### Calculated mean nearest-neighbour distance, effective electron mass, effective hole mass and ionisation energy of sheets that contain sulfur

Using LDA as implemented in CP2K 2026.2, the mean nearest-neighbour distance, effective electron mass, effective hole mass and ionisation energy were computed for 7 sheets that contain sulfur. The table summarizes these values.

| crystal | form | mean nearest-neighbour distance (Å) | electron mass (mₑ) | hole mass (mₑ) | ionisation energy (eV) |
|---|---|---|---|---|---|
| GaS | 3 layers | 2.31 | 0.5 | 4.756 | 5.8 |
| MoS3 | single layer | 2.18 | 1.2 | 1.295 | 6.0 |
| As2Te2S | 3 layers | 2.73 | 0.1 | 1.147 | 4.9 |
| MoS2 | 4 layers | 2.39 | 0.6 | 0.621 | 5.3 |
| TiSn2S6 | single layer | 2.47 | 0.6 | 0.271 | 6.5 |
| GeS | single layer | 2.37 | 0.2 | 0.210 | 4.8 |
| Sc2TeSeS | single layer | 2.61 | 0.7 | 0.163 | 5.8 |

The effective electron mass and the ionisation energy tend to rise together: most crystals with a larger effective electron mass also have a higher ionisation energy. The comparison of MoS2 with GaS runs against this pattern. Although MoS2 has a larger effective electron mass (0.6 mₑ versus 0.5 mₑ), its ionisation energy of 5.3 eV is lower than that of GaS (5.8 eV). Among the crystals in the table, TiSn2S6 has the highest ionisation energy, at 6.5 eV, and GeS the lowest, at 4.8 eV.